Here you find calculated mean nearest-neighbour distance and density for 10 crystals that contain manganese. The method is CHGNet 0.3.0, and the program is the chgnet package. The mean atomic mass is not a calculated result. It follows from the formula.

\begin{tabular}{lrrrr}
\hline
crystal & structure & mean atomic mass (u) & mean nearest-neighbour distance (Å) & density (g/cm³) \\
\hline
MnAl2O4 & spinel & 24.70 & 1.960 & 4.0 \\
Na5MnSO2 & P4/mmm & 25.99 & 2.271 & 2.2 \\
Mn2AlO4 & I4\_1/amd & 28.69 & 1.891 & 4.3 \\
MnF2 & rutile & 30.98 & 2.142 & 3.7 \\
MnCoB2 & Pmn2\_1 & 33.87 & 1.973 & 7.0 \\
VMnN & I4\_1md & 39.96 & 1.954 & 6.4 \\
MnGa4 & Im-3m & 66.77 & 2.435 & 6.2 \\
Mn3Sn & P6\_3/mmc & 70.88 & 2.575 & 8.3 \\
SrMnSn & P4/nmm & 87.09 & 3.015 & 5.1 \\
MnTe & NiAs type & 91.27 & 2.841 & 6.7 \\
\hline
\end{tabular}

As a rule, a higher density comes with a higher mean atomic mass. There may be exceptions. The trend is not strict. For MnCoB2 the density is 7.0 g/cm³, for SrMnSn it is 5.1 g/cm³. So MnCoB2 has the higher density. But the mean atomic mass of MnCoB2 (33.87 u) is lower than that of SrMnSn (87.09 u).

The volume per atom is 28.308 Å³ for SrMnSn and 8.040 Å³ for MnCoB2. This explains why SrMnSn is less dense, even with heavier atoms. Density is mass per atom divided by volume per atom. 3 crystals in the table contain oxygen. Their mean density is 3.5 g/cm³. For the others, the mean is 6.2 g/cm³. Mn3Sn has the highest density in the table, with 8.3 g/cm³. Na5MnSO2 has the lowest density, with 2.2 g/cm³.